### Crystals of space group Pbam: formation energy and band gap

Listed here are 6 crystals of space group Pbam together with their formation energy and band gap, each obtained from a PBE calculation in CP2K.

```
crystal   formation energy (eV/atom)  band gap (eV)
Na2MnCl4                       -1.63           2.36
LuRuB4                         -0.64           0.00
Cd2SiO4                        -1.61           0.91
TiCd2O4                        -1.86           1.44
Na2NiCl4                       -1.35           1.36
HfCd2O4                        -2.10           1.39
```

As a rule, though with some exceptions, the crystals with the higher formation energies have the smaller band gaps. Na2MnCl4 goes against this trend. Its formation energy is higher than that of HfCd2O4, -1.63 eV/atom against -2.10 eV/atom. Yet its band gap is larger, 2.36 eV against 1.39 eV.